# Band gap, mean nearest-neighbour distance and density across a set of crystals that contain magnesium

The workflow computed band gap, mean nearest-neighbour distance and density for 11 crystals that contain magnesium. It used LDA as the method and SIESTA as the program. The results are collected in the following table. Mean atomic masses are taken from the chemical formulas. They are not outputs of the calculations.

| crystal | band gap (eV) | mean atomic mass (u) | mean nearest-neighbour distance (Å) | density (g/cm³) |
|---|---|---|---|---|
| MgCN2 (P6_3/mmc) | 3.3 | 16.1 | 1.4739 | 2.5 |
| MgF2 (Pa-3) | 6.9 | 20.8 | 1.9976 | 3.5 |
| Mg2SnF6 (P-62m) | 3.7 | 31.3 | 2.0375 | 4.0 |
| MgZnSeS (P3m1) | 1.8 | 50.2 | 2.4129 | 3.7 |
| Mg5PbSe3S3 (Cm) | 2.0 | 55.2 | 2.4899 | 3.6 |
| Mg2Sn (antifluorite) | 0.0 | 55.8 | 2.8969 | 3.7 |
| MgHfN2 (R-3m) | 1.1 | 57.7 | 2.1977 | 8.8 |
| Mg2PbP2 (P-4m2) | 0.0 | 63.6 | 2.6892 | 4.9 |
| MgCd (WC type) | 0.0 | 68.4 | 2.9588 | 5.7 |
| MgCdTe2 (P-3m1) | 0.0 | 98.0 | 2.9653 | 6.2 |
| Mg2In2HgSn (Pm) | 0.0 | 99.6 | 3.0199 | 7.5 |

MgF2 and Mg2SnF6 have nearly the same mean nearest-neighbour distance, 1.9976 Å and 2.0375 Å. Their band gap differs clearly, with 6.9 eV for MgF2 and 3.7 eV for Mg2SnF6. The mean nearest-neighbour distance and the band gap mostly move in opposite directions. Where the mean nearest-neighbour distance is larger, the band gap is usually smaller. Mg5PbSe3S3 and MgHfN2 are an example of an exception. Although the mean nearest-neighbour distance of Mg5PbSe3S3 is larger, at 2.4899 Å against 2.1977 Å, its band gap is larger, at 2.0 eV against 1.1 eV.